Computed maximum atomic spin moment and formation energy of crystals that contain cadmium

The table lists 9 crystals that contain cadmium together with their maximum atomic spin moment and formation energy, calculated with PBEsol in VASP 6.6.1. Mean atomic masses are included for reference. They are fixed by the formula and are not calculated quantities.

| crystal | structure | max. spin moment of an atom (μB) | mean atomic mass (u) | formation energy (eV/atom) |
|---|---|---|---|---|
| SrCdFeBi | I4/mmm | 2.140 | 116.2 | -0.05 |
| MnCdTe2 | R3m | 4.263 | 105.6 | -0.13 |
| HfCdFe2Re2 | Pm | 1.672 | 129.2 | 0.00 |
| MnCdTe2 | Pmmm | 4.111 | 105.6 | -0.08 |
| CdCoSe2 | Cm | 1.848 | 82.3 | -0.16 |
| PrCdAu2 | Heusler | 1.966 | 161.8 | -0.56 |
| MgMn3Cd2Te6 | P4/mmm | 4.216 | 98.3 | -0.16 |
| CrCdO2 | P2_1/m | 3.105 | 49.1 | -1.13 |
| VCdO3 | Pnma | 0.878 | 42.3 | -1.90 |

The maximum atomic spin moment gives no reliable indication of the formation energy in this set.